Properties of single layers: electron affinity, ionisation energy and band gap

This table contains electron affinity, ionisation energy and band gap of 10 single layers, computed at the LAK level with VASP. The calculations were performed on structures relaxed in advance with PBE+D3(BJ).

\begin{tabular}{lrrr}
\hline
crystal & electron affinity (eV) & ionisation energy (eV) & band gap (eV) \\
\hline
CdCl2 & 3.59 & 8.50 & 4.9 \\
CdI2 & 3.56 & 6.59 & 3.0 \\
TiCdCl6 & 5.82 & 8.30 & 2.5 \\
Ge2CO2 & 5.63 & 8.02 & 2.4 \\
MoS2 & 4.22 & 6.17 & 1.9 \\
Bi2TeSe2 & 4.42 & 6.19 & 1.8 \\
AgNO2 & 5.01 & 6.64 & 1.6 \\
HfSe2 & 4.81 & 5.87 & 1.1 \\
Sb2Te3 & 3.86 & 4.79 & 0.9 \\
Sc2Te3 & 4.64 & 5.44 & 0.8 \\
\hline
\end{tabular}

Where the band gap is larger, the ionisation energy is usually higher too. One exception is given by CdI2 and Ge2CO2, with values of band gap of 3.0 eV and 2.4 eV and values of ionisation energy of 6.59 eV and 8.02 eV. Here the crystal with the larger band gap, CdI2, has the lower ionisation energy. The ionisation energy is highest for CdCl2 and lowest for Sb2Te3, with values of 8.50 eV and 4.79 eV respectively. The mean ionisation energy is 5.47 eV for the 3 crystals that contain tellurium and 7.16 eV for all others.